Calculated mean nearest-neighbour distance and density of crystals of space group Pm

For 18 crystals of space group Pm, the mean nearest-neighbour distance and density were calculated with PBEsol, using VASP. The results are given in the table below. Unlike the other columns, the mean atomic mass is not calculated but taken from the formula.

| crystal | mean atomic mass (u) | mean nearest-neighbour distance (Å) | density (g/cm³) |
|---|---|---|---|
| HgZnTe2 | 130 | 2.65 | 7.0 |
| Pt4Te2Se3S3 | 114 | 2.47 | 9.2 |
| PdPtIr2Si2Ge2 | 111 | 2.42 | 12.3 |
| Mg2ZnHgTe3Se | 97 | 2.65 | 5.3 |
| Zr2Ta2Si3Ge | 88 | 2.63 | 8.7 |
| Ge11Sn5 | 87 | 2.52 | 5.5 |
| Ga3InSbAs2P | 78 | 2.46 | 5.3 |
| Ni2PtIrSi4 | 77 | 2.32 | 9.7 |
| ZrTaPd2Si4 | 75 | 2.51 | 8.0 |
| NiAuPd2Si4 | 73 | 2.39 | 8.3 |
| TiNi2PdGe4 | 70 | 2.43 | 7.9 |
| Ni2PdIrSi4 | 66 | 2.34 | 8.3 |
| Si2GePb3N8 | 62 | 1.88 | 7.3 |
| Ni4SiGe3 | 60 | 2.31 | 7.8 |
| Ni7PtSi6Ge2 | 57 | 2.30 | 7.6 |
| Al8Sb3As2P3 | 51 | 2.44 | 3.5 |
| Zn3MoN4 | 44 | 1.88 | 5.9 |
| ZrSi5Ge3C3 | 40 | 2.05 | 4.4 |

In most cases, the crystals with a higher mean atomic mass are also those with a larger mean nearest-neighbour distance. One exception concerns PdPtIr2Si2Ge2 and ZrTaPd2Si4. The mean atomic mass is higher for PdPtIr2Si2Ge2 (111 u) than for ZrTaPd2Si4 (75 u), while the mean nearest-neighbour distance of PdPtIr2Si2Ge2, at 2.42 Å, is smaller than that of ZrTaPd2Si4, at 2.51 Å.